**Minimum direct gap, electron affinity and ionisation energy in films that contain germanium, computed values**

We ran TPSS calculations in VASP for 8 films that contain germanium. The table shows the resulting minimum direct gap, electron affinity and ionisation energy. Before these calculations, the structures were relaxed with a different method, PBE.

```
crystal          crystal structure              film  minimum direct gap (eV)  electron affinity (eV)  ionisation energy (eV)
Ge2BiSbTe5(010)                 Cm            12.3 Å                     0.75                    3.96                    4.71
SiGe(100)                     Pmma  15.8 Å, H-capped                     1.02                    3.66                    4.52
Si3Ge(010)                  P2_1/m   7.8 Å, H-capped                     2.07                    3.15                    4.92
In2Ge2O7(110)                 C2/m            16.0 Å                     1.80                    5.78                    7.41
SiGe2(100)                  Pmn2_1   4.0 Å, H-capped                     2.22                    2.84                    5.06
Ge2SnTe3(010)                   Cm             6.5 Å                     0.72                    4.25                    4.82
HfGeN2O(010)                    Cc             9.3 Å                     1.83                    2.61                    4.43
HgGeAsN(11-20)                P3m1             3.9 Å                     1.78                    3.52                    5.20
```

Crystals with a larger electron affinity tend to have a smaller minimum direct gap. Compare In2Ge2O7(110) (electron affinity 5.78 eV, minimum direct gap 1.80 eV) with Ge2BiSbTe5(010) (electron affinity 3.96 eV, minimum direct gap 0.75 eV). In2Ge2O7(110) has the larger electron affinity, yet the larger minimum direct gap. Ge2SnTe3(010) has the smallest minimum direct gap of all entries. SiGe2(100) has the largest minimum direct gap.